Here are 13 point defects in crystals that contain tantalum with their maximum shift of a host atom, defect formation energy and outward shift of the neighbours. Every value comes from a PBE calculation run in VASP.

| crystal | crystal structure | defect | max. shift of a host atom (Å) | defect formation energy (eV) | mean outward shift of neighbours (Å) |
|---|---|---|---|---|---|
| TaNbO5 | Pm | Nb vacancy, cell of 27 atoms | 1.4 | 15.02 | 0.3 |
| Ta2Cd2O7 | Fd-3m | Cd vacancy, cell of 43 atoms | 0.4 | 4.96 | 0.4 |
| TaNbP4 | Cm | Nb vacancy, cell of 35 atoms | 0.4 | 5.69 | 0.0 |
| K2TaNbO6 | P4mm | O vacancy (next to 1 Ta), cell of 29 atoms | 0.2 | 5.63 | 0.2 |
| TaNbN2 | Pmm2 | Ta vacancy, cell of 31 atoms | 0.1 | 3.41 | 0.1 |
| Li2TaNbO6 | R3 | O vacancy (site 2 of 2), cell of 39 atoms | 0.1 | 6.13 | 0.1 |
| ZrTaC2 | P4/mmm | C vacancy (next to 4 Ta and 2 Zr), −1.6% biaxial strain in the (001) plane, cell of 31 atoms | 0.1 | 0.65 | 0.1 |
| Ta4Nb2CN5 | Pm | N vacancy (site 3 of 5), cell of 23 atoms | 0.1 | 3.00 | 0.0 |
| HfTaN2 | P-6m2 | N vacancy, cell of 35 atoms | 0.1 | 2.89 | 0.0 |
| Ta2Si | I4/mcm | Ta-on-Si antisite, cell of 24 atoms | 0.1 | 2.23 | 0.1 |
| TaNbAl6 | C2/m | Ta-on-Al antisite (next to 8 Al, 1 Nb and 3 Ta), cell of 24 atoms | 0.1 | 1.64 | 0.0 |
| Ta6CN2 | P312 | N vacancy (site 1 of 2), cell of 26 atoms | 0.0 | 3.54 | 0.0 |
| Hf2TaNbC4 | P2/m | Ta-on-Nb antisite, cell of 32 atoms | 0.0 | -0.16 | 0.0 |

The defect formation energy generally follows the maximum shift of a host atom. Crystals with a larger maximum shift of a host atom mostly show a higher defect formation energy, even if not all of them do. Not every crystal fits. The C vacancy in ZrTaC2 has a maximum shift of a host atom of 0.1 Å and the N vacancy in Ta6CN2 one of 0.0 Å, so the maximum shift of a host atom of the C vacancy in ZrTaC2 is larger. Yet the defect formation energy of the C vacancy in ZrTaC2 is lower: 0.65 eV against 3.54 eV. No crystal in the table exceeds the defect formation energy of the Nb vacancy in TaNbO5, at 15.02 eV, and none falls below that of the Ta-on-Nb antisite in Hf2TaNbC4, at -0.16 eV. Defect energies here describe neutral defects, where atoms are exchanged with the pure elements.